**Formation energy and density of states near the Fermi level for a set of crystals of space group Pmma that contain tin**

The following table gathers 6 crystals of space group Pmma that contain tin, together with their formation energy and density of states near the Fermi level as calculated at the PBEsol level in VASP. The mean atomic mass is included for comparison. It follows from the formula rather than from any calculation.

| crystal | formation energy (eV/atom) | mean atomic mass (u) | DOS within 0.2 eV of the Fermi level (states/eV per atom) |
|---|---|---|---|
| CoAuSn2 | -0.16 | 123.3 | 0.50 |
| SnPb | 0.18 | 163.0 | 0.19 |
| Si3Sn | 0.09 | 50.7 | 0.15 |
| AgAuSn2 | -0.11 | 135.6 | 0.34 |
| CuAuSn2 | -0.13 | 124.5 | 0.35 |
| GeSn | 0.06 | 95.7 | 0.10 |

The density of states near the Fermi level ranges from 0.10 states/eV per atom for GeSn up to 0.50 states/eV per atom for CoAuSn2. Crystals with a higher formation energy tend to have a lower density of states near the Fermi level. You can see an exception in SnPb and GeSn: SnPb has the higher formation energy of the two, 0.18 eV/atom compared with 0.06 eV/atom, and still its density of states near the Fermi level (0.19 states/eV per atom) is higher than that of GeSn (0.10 states/eV per atom). Grouping the crystals gives the following means for the density of states near the Fermi level: 0.40 states/eV per atom for the 3 that contain gold, and 0.15 states/eV per atom for the remainder.